**Calculated distance to the site's neighbours and change in volume per atom for carbon-doped crystals**

The table below lists the distance to the site's neighbours and change in volume per atom of 15 carbon-doped crystals. All values were calculated with PET-OMAD-S in UPET 0.3.1.

<table>
<tr><th>crystal</th><th>crystal structure</th><th>defect</th><th>mean distance to neighbours (Å)</th><th>change in volume (%)</th></tr>
<tr><td>AlGa3P4</td><td>P-42m</td><td>C-doped, +2.4% biaxial strain in the (001) plane, cell of 32 atoms</td><td>2.04</td><td>-2.24</td></tr>
<tr><td>Ti4MoN5</td><td>C2/m</td><td>C-doped, cell of 30 atoms</td><td>2.05</td><td>0.37</td></tr>
<tr><td>Zr2HfN3</td><td>P-3m1</td><td>C-doped, cell of 24 atoms</td><td>2.26</td><td>0.62</td></tr>
<tr><td>MoN</td><td>P6_3/mmc</td><td>C-doped, cell of 32 atoms</td><td>2.14</td><td>0.26</td></tr>
<tr><td>AlGa5P6</td><td>C222</td><td>C-doped, cell of 24 atoms</td><td>2.03</td><td>-3.89</td></tr>
<tr><td>V5SiB2</td><td>I4/mcm</td><td>C-doped, cell of 32 atoms</td><td>1.89</td><td>-0.71</td></tr>
<tr><td>GaInP2</td><td>R3m</td><td>C-doped, +1.5% biaxial strain in the (0001) plane, cell of 28 atoms</td><td>2.14</td><td>-1.47</td></tr>
<tr><td>TiMoN</td><td>Imma</td><td>C-doped, cell of 30 atoms</td><td>2.08</td><td>0.56</td></tr>
<tr><td>CrB</td><td>Cmcm</td><td>C-doped, cell of 24 atoms</td><td>1.73</td><td>-0.62</td></tr>
<tr><td>GaAlP2</td><td>P3m1</td><td>C-doped, cell of 36 atoms</td><td>2.03</td><td>-2.46</td></tr>
<tr><td>ScInN2</td><td>P2/m</td><td>C-doped, cell of 24 atoms</td><td>2.27</td><td>0.99</td></tr>
<tr><td>Zr2Hf3N5</td><td>R-3m</td><td>C-doped, cell of 30 atoms</td><td>2.24</td><td>0.53</td></tr>
<tr><td>Ge</td><td>R-3</td><td>C-doped, cell of 32 atoms</td><td>2.07</td><td>-3.29</td></tr>
<tr><td>TaMoN</td><td>P4/nmm</td><td>C-doped, cell of 24 atoms</td><td>2.17</td><td>0.40</td></tr>
<tr><td>Nb4N3</td><td>I4/mmm</td><td>C-doped, cell of 35 atoms</td><td>2.15</td><td>0.40</td></tr>
</table>

The change in volume per atom ranges from -3.89 % for C-doped AlGa5P6 up to 0.99 % for C-doped ScInN2. On the whole, the distance to the site's neighbours tends to be larger where the change in volume per atom is larger. An exception is C-doped CrB: its change in volume per atom is larger than that of C-doped Ge (-0.62 % against -3.29 %), yet its distance to the site's neighbours is smaller (1.73 Å against 2.07 Å). If the table is split, the 3 crystals that contain aluminium give a mean change in volume per atom of -2.86 %, and the remaining crystals give -0.16 %.